## Computed formation energy, Debye temperature and Poisson's ratio of crystals of space group R3

What you see in the table are the formation energy, Debye temperature and Poisson's ratio of 6 crystals of space group R3, calculated with HSE06 using the unnamed code.

```
crystal    formation energy (eV/atom)  elastic Debye temperature (K)  Poisson's ratio
Gd3GaO6                        -3.040                            383           0.3226
GdGa3O6                        -2.270                            485           0.3231
Zn2SiSnO6                      -1.850                            653           0.2917
ZnCdSn2O6                      -1.496                            496           0.3081
Al3Co4Si                       -0.277                            623           0.2585
Nb3V3CoRh                      -0.141                            470           0.3062
```

If you scan the formation energy column, the top value belongs to Nb3V3CoRh with -0.141 eV/atom and the bottom value to Gd3GaO6 with -3.040 eV/atom. In general, a higher formation energy comes with a lower Poisson's ratio in this table, with some exceptions. GdGa3O6 and Gd3GaO6 go against the trend. GdGa3O6 has the higher formation energy of the two (-2.270 eV/atom versus -3.040 eV/atom), but its Poisson's ratio of 0.3231 is higher than the 0.3226 we get for Gd3GaO6. Calculations like these do not tell us whether all of these crystals can be made, and some exist only on paper.